This data set holds 12 point defects in crystals that contain silicon with their density of states near the Fermi level, maximum shift of a host atom and outward shift of the neighbours, all calculated with PBE using VASP.

| crystal | crystal structure | defect | DOS within 0.4 eV of the Fermi level (states/eV per atom) | max. shift of a host atom (Å) | mean outward shift of neighbours (Å) |
|---|---|---|---|---|---|
| Si7C | P-43m | Si vacancy (next to 1 C), cell of 31 atoms | 0.22 | 0.413 | 0.413 |
| Pd5PtSi3 | Amm2 | Si-on-Pt antisite, cell of 36 atoms | 0.23 | 0.306 | −0.008 |
| CdSiH6 | R-3 | Si vacancy, cell of 31 atoms | 0.14 | 0.280 | 0.265 |
| Co3NiSi8 | Cmmm | Si-on-Co antisite (site 1 of 2), cell of 24 atoms | 0.27 | 0.131 | 0.128 |
| Hf4SiCN2 | C2/m | Si-on-N antisite, cell of 24 atoms | 0.35 | 0.131 | 0.094 |
| W3Si5Ge | Cm | W vacancy (next to 10 Si), cell of 26 atoms | 0.17 | 0.097 | −0.061 |
| PdPtSi2 | P2_1/m | Si vacancy (site 1 of 2), cell of 31 atoms | 0.24 | 0.084 | 0.010 |
| TiNbSi4 | F222 | Si-on-Nb antisite, cell of 36 atoms | 0.36 | 0.080 | 0.018 |
| SiGeSn2 | P3m1 | Si-on-Ge antisite, cell of 36 atoms | 0.27 | 0.068 | −0.063 |
| La2FeRuSi2 | P-4m2 | La vacancy, cell of 23 atoms | 0.80 | 0.057 | −0.017 |
| Ti3TaSi2Ge2 | Pmmm | Ti-on-Ta antisite, cell of 32 atoms | 0.62 | 0.033 | −0.009 |
| CoSi2 | fluorite | Co vacancy, cell of 23 atoms | 0.36 | 0.027 | −0.027 |

A larger maximum shift of a host atom tended to go with a larger outward shift of the neighbours in this table. The W vacancy in W3Si5Ge and the Ti-on-Ta antisite in Ti3TaSi2Ge2 did not fit this. The maximum shift of a host atom of the W vacancy in W3Si5Ge was larger (0.097 Å against 0.033 Å), but its outward shift of the neighbours, −0.061 Å, was smaller than the −0.009 Å of the Ti-on-Ta antisite in Ti3TaSi2Ge2.